This entry gives the calculated shear modulus, bulk modulus and Debye temperature for 20 crystals of two elements, obtained with PBEsol in the unnamed code.

| crystal | structure | shear modulus (GPa) | bulk modulus (GPa) | elastic Debye temperature (K) |
|---|---|---|---|---|
| Si3Ge | C2/m | 59.04 | 87.63 | 519.7 |
| Si7Sn | Pmm2 | 53.63 | 84.31 | 498.4 |
| Fe3Au | Cu3Au type | 79.74 | 202.81 | 369.9 |
| CoW | Pmma | 109.29 | 308.02 | 376.0 |
| VRh8 | I4/mmm | 166.78 | 289.31 | 518.5 |
| Nb2O5 | Pmmn | 54.30 | 163.23 | 481.7 |
| In2Se3 | Immm | 20.45 | 35.57 | 206.9 |
| YMg | P-6m2 | 15.19 | 36.40 | 232.6 |
| RuW | WC type | 132.40 | 325.96 | 389.7 |
| CuBr | zinc blende | 12.74 | 54.82 | 184.0 |
| TiTa | Cmmm | 43.04 | 158.97 | 256.5 |
| NbAs | NiAs type | 64.31 | 162.78 | 364.6 |
| SiO2 | rutile | 209.30 | 291.36 | 1163.8 |
| CoCu | Amm2 | 71.15 | 198.91 | 416.1 |
| Si3Sn | R3m | 43.44 | 73.68 | 401.3 |
| InSn | NiAs type | 8.71 | 46.28 | 124.9 |
| Mo6C5 | C2/m | 127.50 | 221.18 | 569.1 |
| Al3Cu | Cu3Au type | 39.50 | 101.05 | 423.9 |
| Zr3C2 | R-3c | 83.04 | 185.19 | 479.2 |
| TiAl | P4/mmm | 72.20 | 120.49 | 564.2 |

Crystals with a higher shear modulus tend to have a higher Debye temperature as well, though not in every case. One exception involves RuW and Si3Ge. The shear modulus of RuW (132.40 GPa) exceeds that of Si3Ge (59.04 GPa), while its Debye temperature (389.7 K) is lower than that of Si3Ge (519.7 K). The 4 crystals that contain silicon have a mean Debye temperature of 645.8 K, the others a mean of 372.4 K. At 1163.8 K, the Debye temperature of SiO2 is the highest in the table. The lowest Debye temperature belongs to InSn, with 124.9 K.